Survey of crystals that contain arsenic: formation energy and mean nearest-neighbour distance

Below are 15 crystals that contain arsenic with their formation energy and mean nearest-neighbour distance. Every value comes from a PBEsol calculation in VASP.

```
crystal	formation energy (eV/atom)	mean nearest-neighbour distance (Å)
AlInAsN3 (P2_1)	-0.24	1.911
Al5Ga5As2C6 (P3m1)	0.24	2.066
V2AsC (P6_3/mmc)	-0.63	2.170
InBSbAs (R3m)	0.14	2.293
Zn2Ni2AsP (P4mm)	-0.14	2.350
CdGeAs4C2 (P-6m2)	0.82	2.437
AlGa7Sb2As5P (Pm)	-0.26	2.448
Ga6In2BiAs6P (Imm2)	-0.20	2.474
Al3SbAs2 (Cmc2_1)	-0.31	2.496
Mg2AsCl (R3m)	-0.80	2.531
Li8Ga2Au4AsP (Pm)	-0.54	2.596
K4BiAsCl12 (R-3m)	-1.30	2.657
Ca6Sb2AsN (Fm-3m)	-1.06	2.660
Ca6As2I2Br3Cl (P-4m2)	-1.80	2.930
BaInAs (P6_3/mmc)	-0.62	3.037
```

Crystals with a higher formation energy mostly have a smaller mean nearest-neighbour distance. Compare CdGeAs4C2 with AlInAsN3: a higher formation energy for CdGeAs4C2 (0.82 eV/atom against -0.24 eV/atom) comes with a larger mean nearest-neighbour distance (2.437 Å against 1.911 Å). Nearly the same formation energy does not mean the same mean nearest-neighbour distance, as V2AsC (-0.63 eV/atom, 2.170 Å) and BaInAs (-0.62 eV/atom, 3.037 Å) show.